# Calculated outward shift of the neighbours and maximum gap near the Fermi level of point defects in crystals that contain gallium

Here you will find 20 point defects in crystals that contain gallium, each with its outward shift of the neighbours and maximum gap near the Fermi level. None of these values are measured. They come from PBEsol calculations run in the unnamed plane-wave code.

| crystal | crystal structure | defect | mean outward shift of neighbours (Å) | max. gap near the Fermi level (eV) |
|---|---|---|---|---|
| GaIn2P3 | P3m1 | In vacancy (site 1 of 2), cell of 23 atoms | -0.27 | 0.4 |
| GaIn2As2P | Cm | As vacancy (next to 1 Ga and 3 In), cell of 35 atoms | -0.22 | 0.3 |
| Ga3InN4 | P6_3mc | Ga-on-In antisite, cell of 48 atoms | -0.15 | 1.2 |
| GaIn5N6 | P3m1 | N vacancy (site 2 of 6), cell of 35 atoms | -0.08 | 0.4 |
| ScGaCu2O4 | P-3m1 | Ga-on-Sc antisite, cell of 32 atoms | -0.07 | 1.0 |
| Ga3AlN4 | P3m1 | N vacancy (site 3 of 4), cell of 31 atoms | -0.07 | 1.8 |
| GaN | wurtzite | N vacancy, +2% biaxial strain in the (0001) plane, cell of 35 atoms | -0.04 | 2.0 |
| AlGaO3 | Cm | O vacancy (next to 3 Al), cell of 29 atoms | -0.02 | 1.9 |
| GaAlP2 | I-42d | Ga-on-Al antisite, cell of 32 atoms | 0.00 | 1.5 |
| AlGa4As4P | Cm | Al-on-Ga antisite (site 2 of 4), cell of 30 atoms | 0.00 | 1.0 |
| AlGa2InP4 | R3m | Al-on-Ga antisite (site 3 of 4), cell of 48 atoms | 0.00 | 1.0 |
| Sc2GaInN4 | R-3m | N vacancy (next to 3 Ga and 3 Sc), cell of 31 atoms | 0.02 | 1.0 |
| Ga2Se2S | Imm2 | Se-on-S antisite, cell of 45 atoms | 0.04 | 1.1 |
| ScGaN2 | R-3m | N vacancy, cell of 27 atoms | 0.05 | 0.8 |
| Al3Ga2InN6 | Pm | N-on-Al antisite (site 3 of 3), cell of 24 atoms | 0.10 | 0.8 |
| Ga4InCu3O8 | Pmm2 | Ga vacancy (site 1 of 2), cell of 31 atoms | 0.14 | 0.7 |
| Al2GaInN4 | P-42m | In-on-Al antisite, cell of 32 atoms | 0.21 | 1.7 |
| GaAlN2 | P3m1 | Al vacancy, cell of 35 atoms | 0.23 | 2.2 |
| TaGa2SbO8 | Cmmm | O vacancy (next to 2 Ga and 1 Ta), cell of 23 atoms | 0.31 | 1.4 |
| Sc3Al3GaIn4BN12 | P3 | N vacancy (site 1 of 8), cell of 23 atoms | 0.51 | 0.7 |

In this table the maximum gap near the Fermi level and the outward shift of the neighbours show no clear relation.